The table below collects the substitution energy, change in volume per atom and density of states near the Fermi level of 11 point defects in crystals that contain antimony, all of which were calculated at the PBEsol level with VASP 6.6.1.

```
crystal,crystal structure,defect,substitution energy (eV),change in volume (%),DOS within 0.4 eV of the Fermi level (states/eV per atom)
Ga2SbP,P3m1,"Mg-doped, cell of 36 atoms",-0.7,0.3,0.11
GeSb2Te4,R-3m,"I-doped, cell of 28 atoms",-0.4,1.3,0.46
Sb2Te3,C2/m,"Cd-doped, cell of 30 atoms",-0.4,-0.5,0.54
Ga3Sb2As,P3m1,"P-doped, cell of 24 atoms",-0.4,-3.0,0.05
SnSb,rock salt,"Mg-doped, cell of 32 atoms",-0.2,-0.6,0.48
Cu2Sb,P4/nmm,"Mg-doped, cell of 24 atoms",0.1,2.1,0.30
Cu3SbSe4,I-42m,"As-doped, cell of 32 atoms",0.3,-1.3,0.39
AuSb2,Pa-3,"Ga-doped, cell of 24 atoms",0.4,0.4,0.37
SrHfSb2,R-3m,"Si-doped, cell of 28 atoms",1.0,-1.2,0.28
Ti3Sb,Pm-3n,"In-doped, cell of 32 atoms",1.1,0.3,1.47
GaInSbAs,R3m,"Si-doped, cell of 28 atoms",1.1,0.4,0.16
```

Within this table, the substitution energy and the density of states near the Fermi level show no clear relation to each other. The highest density of states near the Fermi level in the set belongs to In-doped Ti3Sb (1.47 states/eV per atom), and the lowest to P-doped Ga3Sb2As (0.05 states/eV per atom). The 3 crystals that contain gallium have a mean density of states near the Fermi level of 0.11 states/eV per atom, compared with 0.54 states/eV per atom for the remainder. Throughout, the defects are taken to be neutral, and their energies are referred to the pure elements with which atoms are exchanged.